Below are the mean nearest-neighbour distance and band gap of 10 films that contain gallium, all computed with PBEsol using VASP 6.6.1.

| crystal | crystal structure | film | mean nearest-neighbour distance (Å) | band gap (eV) |
|---|---|---|---|---|
| GaIn2(001) | I4/mmm | 18.9 Å | 3.0647 | 0.000 |
| MgGaNi2(110) | Heusler | 6.2 Å | 2.4563 | 0.000 |
| MnGaCo2(110) | Heusler | 8.0 Å | 2.3925 | 0.000 |
| Al2Ga2InP5(100) | I-4m2 | 5.9 Å | 2.3697 | 0.145 |
| Ga3In2Sb5(100) | Imm2 | 8.9 Å | 2.6776 | 0.606 |
| AlGaSbAs(11-20) | R3m | 8.3 Å | 2.4942 | 0.750 |
| GaCuO2(11-20) | P6_3/mmc | 5.9 Å | 1.8484 | 0.811 |
| GaInN2(100) | Pmn2_1 | 8.4 Å | 1.9549 | 0.815 |
| GaInP2(11-20) | R3m | 7.9 Å | 2.3160 | 0.954 |
| AlGa5P6(010) | Cm | 11.5 Å | 2.3350 | 0.994 |

In most cases, a crystal with a larger band gap has a smaller mean nearest-neighbour distance. Ga3In2Sb5(100) and MnGaCo2(110) are an exception. With 0.606 eV against 0.000 eV, Ga3In2Sb5(100) has the larger band gap, yet its mean nearest-neighbour distance of 2.6776 Å is larger than the 2.3925 Å of MnGaCo2(110). The mean nearest-neighbour distance ranges from 1.8484 Å for GaCuO2(11-20) to 3.0647 Å for GaIn2(001).